We calculate the lattice parameter a and density of states near the Fermi level of 9 crystals of space group Pm-3n with LDA in GPAW 26.7.0, and the following table reports the results. The column of mean atomic masses follows from the formulas and owes nothing to the calculations.

| crystal | a (Å) | mean atomic mass (u) | DOS within 0.2 eV of the Fermi level (states/eV per atom) |
|---|---|---|---|
| Zr3Au | 5.3967 | 117.66 | 1.06 |
| AgMo3 | 4.9433 | 98.93 | 0.76 |
| GaMo3 | 4.8763 | 89.39 | 0.43 |
| Mo3Ge | 4.8697 | 90.12 | 0.51 |
| W3Si | 4.8661 | 144.90 | 0.42 |
| V3Sn | 4.8529 | 67.88 | 1.47 |
| V3Pt | 4.7166 | 86.98 | 1.32 |
| V3Ga | 4.6841 | 55.64 | 1.81 |
| V3Rh | 4.6818 | 63.93 | 0.83 |

The lattice parameter a spans a range from 4.6818 Å for V3Rh to 5.3967 Å for Zr3Au. The table shows a general tendency for the mean atomic mass to rise as the lattice parameter a rises. Compare AgMo3 with W3Si. The lattice parameter a of AgMo3 is larger (4.9433 Å against 4.8661 Å), while its mean atomic mass is lower (98.93 u against 144.90 u). If we separate the 4 crystals that contain vanadium from the rest, their mean lattice parameter a is 4.7339 Å, against 4.9904 Å for the remainder. Consider Mo3Ge and W3Si. Their lattice parameter a nearly coincides at 4.8697 Å and 4.8661 Å, while the mean atomic mass takes the distinct values 90.12 u and 144.90 u.